### Crystals that contain gallium: formation energy and effective electron mass

GPAW calculations at the r2SCAN+D3(BJ) level gave the formation energy and effective electron mass of the 13 crystals that contain gallium listed here.

| crystal | formation energy (eV/atom) | electron mass (mₑ) |
|---|---|---|
| GaS (P6_3/mmc) | −0.8366 | 0.55 |
| Ga3In5Se5S3 (Pm) | −0.6900 | 0.16 |
| Ga5In3Se6S2 (P3m1) | −0.6877 | 0.15 |
| GaSe (P-6m2) | −0.6876 | 0.14 |
| Ga3InSe4 (Cm) | −0.6666 | 0.14 |
| GaIn3Se4 (Pm) | −0.6601 | 0.13 |
| Al3GaAs2P2 (P3m1) | −0.6093 | 0.31 |
| Al2GaAs2P (I-4m2) | −0.5859 | 0.34 |
| AlGa2In5Te3Se5 (Pm) | −0.5578 | 0.15 |
| AlGaInP3 (P3m1) | −0.5077 | 0.16 |
| Ga5InTe6 (Cm) | −0.4242 | 0.27 |
| Ga3InTe4 (P3m1) | −0.4193 | 0.32 |
| GaBP2 (P-4m2) | −0.2592 | 0.26 |

The effective electron mass ranges from 0.13 mₑ for GaIn3Se4 to 0.55 mₑ for GaS. Effective electron mass and formation energy show no clear relation in this table.